# Calculated band gaps of crystals that contain sulfur

We calculated the band gaps of 7 crystals that contain sulfur with PBEsol+U in Elk and give the results in the table. The crystal structures were relaxed beforehand with PBEsol, a different method from the one used for these values. The mean atomic mass is read off the formula, so it does not depend on the calculations.

```
crystal            band gap (eV)  mean atomic mass (u)
HgS (zinc blende)           0.00                 116.3
CdHgS2 (P3m1)               0.16                  94.3
CdS (zinc blende)           1.00                  72.2
CdZnS2 (P3m1)               1.45                  60.5
ZnS (P6_3mc)                2.44                  48.7
MgS (zinc blende)           3.33                  28.2
BeS (zinc blende)           2.91                  20.5
```

The largest band gap in the set belongs to MgS at 3.33 eV, the smallest to HgS at 0.00 eV. On the whole, the band gap falls as the mean atomic mass rises: where the mean atomic mass is higher, the band gap tends to be smaller. This does not hold for MgS against BeS. With 28.2 u its mean atomic mass is higher than the 20.5 u of BeS, but its band gap is larger: 3.33 eV compared with 2.91 eV. The mean band gap is 0.87 eV for the 3 crystals that contain cadmium and 2.17 eV for those that do not.